# Table of density of states near the Fermi level, lattice parameter b and lattice parameter a for crystals of space group Immm that contain nitrogen

The table below lists the density of states near the Fermi level, lattice parameter b and lattice parameter a of 11 crystals of space group Immm that contain nitrogen. All values were calculated with PBEsol in Quantum ESPRESSO 7.5.

| crystal | DOS within 0.2 eV of the Fermi level (states/eV per atom) | b (Å) | a (Å) |
|---|---|---|---|
| Zr3Hf2C2N3 | 0.25 | 4.56 | 3.24 |
| Zr2Hf2TiN5 | 0.33 | 4.48 | 3.16 |
| Ti4NbN5 | 0.42 | 4.25 | 2.99 |
| Hf3V2N5 | 0.59 | 4.38 | 3.09 |
| ZrNb4N5 | 0.36 | 4.38 | 3.11 |
| HfTi2V2N5 | 0.63 | 4.23 | 2.98 |
| Hf3C2N | 0.18 | 4.57 | 3.24 |
| HfTi2CN2 | 0.33 | 4.39 | 3.07 |
| Hf2NbN3 | 0.31 | 4.44 | 3.15 |
| ZrV2N3 | 0.71 | 4.28 | 2.99 |
| AlW2N3 | 0.26 | 4.15 | 2.83 |

Of the crystals in the table, 7 contain hafnium. Their lattice parameter a averages 3.13 Å, against 2.98 Å for the others. Where the lattice parameter b is larger, the lattice parameter a is usually larger too. The tendency does not hold for HfTi2CN2 and ZrNb4N5. Although the lattice parameter b is larger for HfTi2CN2, at 4.39 Å compared with 4.38 Å, its lattice parameter a of 3.07 Å is smaller than the 3.11 Å of ZrNb4N5.